# Calculated surface energy and mean nearest-neighbour distance for a set of films with (11-20) faces

This screening covered 12 films with (11-20) faces. Their surface energy and mean nearest-neighbour distance were computed with PET-OMAD-S+D3(BJ) in UPET and are collected in the table.

```
crystal           crystal structure    film  surface energy (J/m²)  mean nearest-neighbour distance (Å)
AlGaInN3(11-20)                P3m1   8.1 Å                   2.00                               1.9053
CdSnO3(11-20)                   R-3   8.2 Å                   1.47                               2.0617
AlBN2(11-20)                   P3m1   8.6 Å                   1.43                               1.5896
Al4InP5(11-20)                  R3m   3.9 Å                   1.02                               2.3166
In2S3(11-20)                    R-3  12.9 Å                   0.68                               2.4826
ZnCdSeS(11-20)                  R3m   8.1 Å                   0.64                               2.3503
ZnBeCdSe3(11-20)               P3m1   7.9 Å                   0.54                               2.3180
GaCuTeS(11-20)                  R3m   4.0 Å                   0.53                               2.2894
K4ZnAs2(11-20)                 R-3m  11.4 Å                   0.45                               2.7979
Cd2TeSe(11-20)                 P3m1   8.8 Å                   0.44                               2.6261
Hg3TeS2(11-20)                 P3m1   6.4 Å                   0.40                               2.5325
MgGeSe3(11-20)                  R3c   6.6 Å                   0.32                               2.3868
```

There is a general trend for the surface energy to fall as the mean nearest-neighbour distance rises, although it does not hold for every crystal. The trend has exceptions. In2S3(11-20) has a larger mean nearest-neighbour distance than GaCuTeS(11-20) (2.4826 Å against 2.2894 Å), yet its surface energy, 0.68 J/m², is higher than that of GaCuTeS(11-20), 0.53 J/m². Likewise, K4ZnAs2(11-20) has a larger mean nearest-neighbour distance than MgGeSe3(11-20) (2.7979 Å and 2.3868 Å), and yet the surface energy is higher for K4ZnAs2(11-20), with 0.45 J/m² as opposed to 0.32 J/m² for MgGeSe3(11-20). The mean nearest-neighbour distance ranges from 1.5896 Å for AlBN2(11-20) to 2.7979 Å for K4ZnAs2(11-20).